This table holds calculated volume per atom and formation energy for 14 crystals of space group P-4m2. I ran the calculations in SevenNet at the SevenNet-l3i5+D3(BJ) level. The mean atomic mass in the table is not a calculated result. It follows from the formula.

```json
[
  {"crystal": "K3NaTa2Nb2O12", "volume per atom (Å³)": 12.946, "mean atomic mass (u)": 44.00, "formation energy (eV/atom)": -2.602},
  {"crystal": "TiSiS4", "volume per atom (Å³)": 21.912, "mean atomic mass (u)": 34.03, "formation energy (eV/atom)": -0.881},
  {"crystal": "HfSnO4", "volume per atom (Å³)": 11.437, "mean atomic mass (u)": 60.20, "formation energy (eV/atom)": -2.594},
  {"crystal": "Zr3HfS8", "volume per atom (Å³)": 20.532, "mean atomic mass (u)": 59.05, "formation energy (eV/atom)": -1.480},
  {"crystal": "LaNbO4", "volume per atom (Å³)": 12.463, "mean atomic mass (u)": 49.30, "formation energy (eV/atom)": -2.824},
  {"crystal": "HfSiO4", "volume per atom (Å³)": 10.071, "mean atomic mass (u)": 45.10, "formation energy (eV/atom)": -2.716},
  {"crystal": "YTaO4", "volume per atom (Å³)": 11.344, "mean atomic mass (u)": 55.64, "formation energy (eV/atom)": -3.082},
  {"crystal": "HgIF", "volume per atom (Å³)": 28.258, "mean atomic mass (u)": 115.50, "formation energy (eV/atom)": -0.959},
  {"crystal": "KNa3Se2", "volume per atom (Å³)": 28.118, "mean atomic mass (u)": 44.34, "formation energy (eV/atom)": -1.085},
  {"crystal": "In2SbAs", "volume per atom (Å³)": 31.730, "mean atomic mass (u)": 106.58, "formation energy (eV/atom)": -0.094},
  {"crystal": "TaAlO4", "volume per atom (Å³)": 9.853, "mean atomic mass (u)": 45.32, "formation energy (eV/atom)": -2.743},
  {"crystal": "ScNbO4", "volume per atom (Å³)": 10.639, "mean atomic mass (u)": 33.64, "formation energy (eV/atom)": -2.907},
  {"crystal": "HgIBr", "volume per atom (Å³)": 37.478, "mean atomic mass (u)": 135.80, "formation energy (eV/atom)": -0.595},
  {"crystal": "KNa3Ta2Nb2O12", "volume per atom (Å³)": 12.703, "mean atomic mass (u)": 42.39, "formation energy (eV/atom)": -2.567}
]
```

Crystals with a larger volume per atom mostly have a higher formation energy as well. The tendency does not hold for YTaO4 and TaAlO4. The volume per atom of YTaO4 is larger (11.344 Å³ against 9.853 Å³), but its formation energy (−3.082 eV/atom) is lower than that of TaAlO4 (−2.743 eV/atom). The volume per atom ranges from 9.853 Å³ for TaAlO4 to 37.478 Å³ for HgIBr.